Here are 12 crystals of space group P-4m2, each with its bulk modulus and formation energy. The numbers come from calculations with SevenNet-0, run in SevenNet.

| crystal | bulk modulus (GPa) | formation energy (eV/atom) |
|---|---|---|
| WSiC2 | 237.57 | 0.217 |
| MgBe8CdCu2 | 119.52 | -0.006 |
| Fe2Co3Pt3 | 188.11 | -0.117 |
| In2SbP | 41.41 | -0.122 |
| AlInB4As2P4 | 101.56 | -0.136 |
| Na2CdFeAs2 | 23.71 | -0.174 |
| Ga2SbP | 53.68 | -0.228 |
| Al2RuMo5 | 240.83 | -0.291 |
| GaIn2Cu3Se6 | 51.87 | -0.457 |
| Be2Fe2CoNiSi2 | 194.63 | -0.499 |
| Al3CuAs2Se2 | 66.72 | -0.556 |
| MgCdO2 | 102.22 | -1.822 |

Sorting the crystals by bulk modulus does not sort them by formation energy in any recognisable way. Of all the crystals here, WSiC2 has the highest formation energy, at 0.217 eV/atom. MgCdO2 has the lowest, at -1.822 eV/atom. A calculation does not prove that a crystal can be made. Some of the crystals here exist only on paper.